### Energy above the bulk and work function for sheets that contain tellurium

The data set covers 16 sheets that contain tellurium. Their energy above the bulk and work function are computed values, from PBE+D3(BJ) calculations run in VASP.

| crystal | form | energy above the bulk (J/m²) | work function (eV) |
|---|---|---|---|
| LaCeTeI2 | 2 layers | 0.25 | 3.812 |
| Hf3Te2Se2S2 | 2 layers | 0.40 | 4.915 |
| HfTeSe | single layer | 0.45 | 4.761 |
| SiTe2 | 5 layers | 0.46 | 4.721 |
| Nb4SiTe4 | 2 layers | 0.50 | 4.750 |
| CrMoGe2Te6 | 2 layers | 0.51 | 4.828 |
| NbAlTe4 | 2 layers | 0.52 | 4.982 |
| In2Te3 | single layer | 0.54 | 5.327 |
| HfTe2 | 5 layers | 0.56 | 4.740 |
| CuTe | 2 layers | 0.59 | 4.329 |
| HfTaTe4 | 2 layers | 0.62 | 4.454 |
| FeRuTeC | single layer | 0.62 | 4.163 |
| ZrTiTe4 | 2 layers | 0.63 | 4.885 |
| Ge2P2Te | 2 layers | 0.65 | 5.036 |
| VTe2 | 5 layers | 0.66 | 4.596 |
| IrTe2 | 2 layers | 1.09 | 4.801 |

Across these entries, work function does not follow energy above the bulk in any obvious way. The values of energy above the bulk span from 0.25 J/m² (LaCeTeI2) up to 1.09 J/m² (IrTe2).